Crystals that contain sulfur: effective electron mass and maximum zone-centre phonon frequency without LO shift

The following table gives effective electron mass and maximum zone-centre phonon frequency without LO shift for 7 crystals that contain sulfur, as calculated by SIESTA at the revPBE level.

| crystal | electron mass (mₑ) | max. phonon at Γ, no LO shift (cm⁻¹) |
|---|---|---|
| Pb2SeS (P3m1) | 0.2 | 189 |
| CdSnSeS (Pmm2) | 0.4 | 202 |
| Cd2SeS (Pmn2_1) | 0.1 | 256 |
| CaCdSeS (Pmm2) | 0.2 | 265 |
| Cd4Pb2TeS5 (P3m1) | 0.3 | 279 |
| ZnPbS2 (P3m1) | 0.5 | 284 |
| ZrZnCu2S4 (I-4) | 0.7 | 350 |

In most cases, the larger the effective electron mass, the higher the maximum zone-centre phonon frequency without LO shift. CdSnSeS and CaCdSeS do not follow this tendency. The effective electron mass of CdSnSeS is larger (0.4 mₑ vs. 0.2 mₑ), yet its maximum zone-centre phonon frequency without LO shift is lower than that of CaCdSeS (202 cm⁻¹ vs. 265 cm⁻¹). Maximum zone-centre phonon frequency without LO shift: maximum 350 cm⁻¹ for ZrZnCu2S4, minimum 189 cm⁻¹ for Pb2SeS. The 4 crystals that contain selenium have a mean maximum zone-centre phonon frequency without LO shift of 228 cm⁻¹. For the others, the mean is 304 cm⁻¹.